Density and density of states near the Fermi level for a set of crystals that contain tin

The table below lists the density and density of states near the Fermi level of 9 crystals that contain tin, all calculated with PBEsol in GPAW.

```
crystal              density (g/cm³)  DOS within 0.2 eV of the Fermi level (states/eV per atom)
In2AgAu4Sn (Pmm2)             12.927                                                        0.3
Cd3Pt3Sn2 (Pm)                12.684                                                        0.3
SiSn3C2 (Cm)                   6.088                                                        0.3
AgAu2Sn2 (I4_1/amd)           11.260                                                        0.3
Al3Sn (P6_3/mmc)               4.352                                                        0.5
W3SnC (Pm-3m)                 15.465                                                        0.5
Mn2ReSnC (P4/mmm)             11.422                                                        0.6
CrSn2 (P6_222)                 8.181                                                        0.7
HfSn (P2_13)                  11.275                                                        0.8
```

Among these crystals, the highest density belongs to W3SnC (15.465 g/cm³) and the lowest density to Al3Sn (4.352 g/cm³). Within this set, the density and the density of states near the Fermi level do not follow each other in any clear way. For AgAu2Sn2, the density is 11.260 g/cm³ and the density of states near the Fermi level is 0.3 states/eV per atom. For HfSn, the density is nearly the same at 11.275 g/cm³, while the density of states near the Fermi level is clearly different at 0.8 states/eV per atom.